The table lists the maximum gap near the Fermi level and maximum atomic spin moment of 7 point defects in crystals that contain aluminium, calculated with r2SCAN in VASP. Before these calculations, the structures were relaxed with a different method, PBEsol.

| crystal | crystal structure | defect | max. gap near the Fermi level (eV) | max. spin moment of an atom (μB) |
|---|---|---|---|---|
| Al3InO6 | Cm | Al vacancy (site 1 of 3), cell of 29 atoms | 2.93 | 0.614 |
| La3Al3N2O6 | Cm | Al vacancy (3-fold site), cell of 27 atoms | 2.61 | 0.304 |
| ScAlO3 | R3c | 25% Pb | 2.59 | 0.248 |
| AlGaO3 | R32 | Pb-doped, cell of 40 atoms | 2.07 | 0.242 |
| AlN | wurtzite | Sn-doped, cell of 36 atoms | 3.25 | 0.177 |
| AlGaIn2O6 | R3 | Hg-doped, cell of 40 atoms | 1.82 | 0.154 |
| LuAl3O6 | R3 | Hg-doped, cell of 40 atoms | 4.01 | 0.134 |

The maximum gap near the Fermi level of Hg-doped LuAl3O6, 4.01 eV, is the largest value in the table, and that of Hg-doped AlGaIn2O6, 1.82 eV, is the smallest. For these crystals, knowing the maximum atomic spin moment says little about the maximum gap near the Fermi level.